For 12 crystals of space group Cm that contain selenium we calculated the band gaps with WC, using GPAW, and the results are collected in the following table. We took the crystal structures as relaxed beforehand with r2SCAN. Note for the mean atomic mass: it comes from the formula alone, not from the calculations.

```
crystal,band gap (eV),mean atomic mass (u)
Cs4Te5Se,0.487,125
Cd6HgTe6Se,0.233,123
MgCd6Te6Se,0.653,110
ZrSnPb2Se6,0.689,110
Cs4TeSe5,0.748,105
Sn2Sb2Se5,0.000,97
AlInSe3,0.585,76
Zn3CdTeSeS2,0.334,72
Ga4Te2SeS3,1.930,71
Zn2SeS,1.508,60
Zn3SeS2,1.569,57
Mg5PbSe3S3,2.024,55
```

As a rule of thumb for this table, the mean atomic mass is lower in crystals whose band gap is larger. The tendency does not hold everywhere. Compare ZrSnPb2Se6 and Zn3CdTeSeS2: the band gap is 0.689 eV for ZrSnPb2Se6 and 0.334 eV for Zn3CdTeSeS2, while the mean atomic mass is 110 u for ZrSnPb2Se6 and 72 u for Zn3CdTeSeS2, so the mean atomic mass of ZrSnPb2Se6 is higher.